The table lists the lattice parameter a, formation energy and band gap of 8 crystals of space group P3m1 that contain selenium. All values were calculated with LDA in GPAW.

```
crystal   a (Å)  formation energy (eV/atom)  band gap (eV)
Mg2TeSe   4.336                       -1.02          1.711
ZnBeTeSe  3.915                       -0.53          1.339
HfSeS     3.614                       -1.52          0.320
Cd3Te2Se  4.429                       -0.41          0.194
NbWSe2S2  3.255                       -0.94          0.000
ScCoTeSe  3.675                       -0.85          0.000
Hg3Te2Se  4.468                       -0.17          0.000
Hg8SeS7   4.139                       -0.27          0.000
```

As a rule, a higher formation energy goes with a larger lattice parameter a in this table. Compare ZnBeTeSe with Mg2TeSe. ZnBeTeSe has a formation energy of -0.53 eV/atom, Mg2TeSe one of -1.02 eV/atom. Still, ZnBeTeSe has a smaller lattice parameter a, with 3.915 Å against 4.336 Å. No crystal in the table has a lattice parameter a above that of Hg3Te2Se, which is 4.468 Å. No crystal has one below that of NbWSe2S2, which is 3.255 Å.